Crystals that contain selenium: calculated densities

Calculations with CP2K at the LDA level supply the densities of the 17 crystals that contain selenium assembled in the table. The mean atomic mass requires no calculation, since it is fixed by the formula of each crystal.

| crystal | structure | density (g/cm³) | mean atomic mass (u) |
|---|---|---|---|
| MgZnSeS | R3m | 3.761 | 50 |
| GeSeS | Pc | 4.286 | 61 |
| TiSeS | P3m1 | 4.682 | 53 |
| Mg6Te5Se | Cmmm | 4.782 | 72 |
| Cd4SeS3 | P3m1 | 5.150 | 78 |
| InCuSeS | Cc | 5.488 | 72 |
| Mg2Ge2Te3Se | P4/mmm | 5.572 | 82 |
| ZrSnSe3S | P3m1 | 5.601 | 80 |
| AlIn3Se4 | I-42m | 5.737 | 86 |
| ScSbTeSe2 | R3m | 5.848 | 90 |
| Cd3HgSe4 | R3m | 6.400 | 107 |
| Cd3SeS2 | I4/mmm | 6.542 | 80 |
| BiSb3Te3SeS2 | Cm | 6.564 | 110 |
| Sb4Te5Se | R-3m | 6.577 | 120 |
| Sn4Pb4TeSe3S4 | I4/mmm | 7.246 | 112 |
| Hg4TeSeS2 | Pmm2 | 8.035 | 134 |
| Cd2Hg2Te3Se | Pmmm | 8.830 | 136 |

Taken together, the entries show the mean atomic mass growing with the density in most cases, so that a higher density mostly goes with a higher mean atomic mass. A counterexample is provided by Cd3SeS2, whose density is higher than that of AlIn3Se4 (6.542 g/cm³ against 5.737 g/cm³) while its mean atomic mass is lower (80 u against 86 u). Although its atoms are heavier, AlIn3Se4 is the less dense of the two, because they take up more room, with a volume per atom of 24.9 Å³ against 20.3 Å³ for Cd3SeS2. Those 3 crystals in the table that contain mercury show a mean density of 7.755 g/cm³, the rest one of 5.560 g/cm³. The comparison of Cd3SeS2 and Sb4Te5Se is instructive: their densities, 6.542 g/cm³ and 6.577 g/cm³, nearly coincide, yet their mean atomic masses of 80 u and 120 u are clearly apart.